### Calculated minimum direct gaps: crystals of space group Imm2

The following 7 crystals of space group Imm2 are listed with their minimum direct gaps, as calculated in GPAW with RPBE. Structures: relaxed with PBE prior to these calculations. Mean atomic mass is fixed by the formula and is not a calculated quantity.

| crystal | minimum direct gap (eV) | mean atomic mass (u) |
|---|---|---|
| In5AsP4 | 0.314 | 77.3 |
| Zn3Se2S | 1.510 | 64.4 |
| Si4Ge5Sn | 0.397 | 59.4 |
| Ga3AsP2 | 1.220 | 57.7 |
| Ga5AsP4 | 1.390 | 54.7 |
| Mg3Se2S | 2.891 | 43.8 |
| Al5AsP4 | 1.525 | 33.4 |

Mean atomic mass and minimum direct gap tend to move in opposite directions: where mean atomic mass is higher, minimum direct gap is mostly smaller. One exception: Zn3Se2S, with mean atomic mass 64.4 u, has a minimum direct gap of 1.510 eV, while Ga3AsP2, with mean atomic mass 57.7 u, has 1.220 eV. So Zn3Se2S has the higher mean atomic mass but its minimum direct gap is larger. With only one element changing down its group, the minimum direct gap drops at each step (Al5AsP4 1.525 eV, Ga5AsP4 1.390 eV, In5AsP4 0.314 eV). Minimum direct gap: maximum 2.891 eV (Mg3Se2S), minimum 0.314 eV (In5AsP4).